**Band gaps of crystals that contain potassium**

Here are the band gaps of 6 crystals that contain potassium, as obtained from r2SCAN calculations with GPAW 26.7.0. All geometries come from an earlier relaxation with PBEsol. The calculations do not produce the mean atomic mass. It is taken from the formula.

| crystal | structure | band gap (eV) | mean atomic mass (u) |
|---|---|---|---|
| K4CdAs2 | R-3m | 1.025 | 60 |
| K4AgAuAs2 | C2/m | 1.344 | 76 |
| KPbCl3 | cubic perovskite | 2.267 | 71 |
| KGaSnO4 | P6_3 | 2.927 | 42 |
| K2PtF6 | P-3m1 | 3.091 | 43 |
| KGaGeO4 | P6_3 | 3.861 | 35 |

Of all entries, KGaGeO4 has the largest band gap (3.861 eV), while the band gap of K4CdAs2 is smallest (1.025 eV). There is a tendency for the band gap to be smaller where the mean atomic mass is higher. K4AgAuAs2 and K4CdAs2 go against this: the mean atomic mass of K4AgAuAs2 is higher (76 u against 60 u), yet its band gap is larger (1.344 eV against 1.025 eV).